### Calculated density and mean nearest-neighbour distance for crystals with the rock-salt structure

Let's start with the table. It has 7 crystals with the rock-salt structure, and the density and mean nearest-neighbour distance for each come from calculations with PET-MAD-S 1.6 in UPET 0.3.1.

```
crystal  density (g/cm³)  mean nearest-neighbour distance (Å)
NaF                2.870                                 2.30
RbF                3.903                                 2.81
HfS               10.352                                 2.57
ThAs               9.357                                 3.01
CsF                4.630                                 3.01
KH                 1.487                                 2.82
KF                 2.562                                 2.66
```

Mean nearest-neighbour distance and density don't seem to be connected in any clear way for these crystals. Take NaF 2.30 Å, KF 2.66 Å, RbF 2.81 Å, CsF 3.01 Å. Only one element changes, down the group, and the mean nearest-neighbour distance climbs step by step.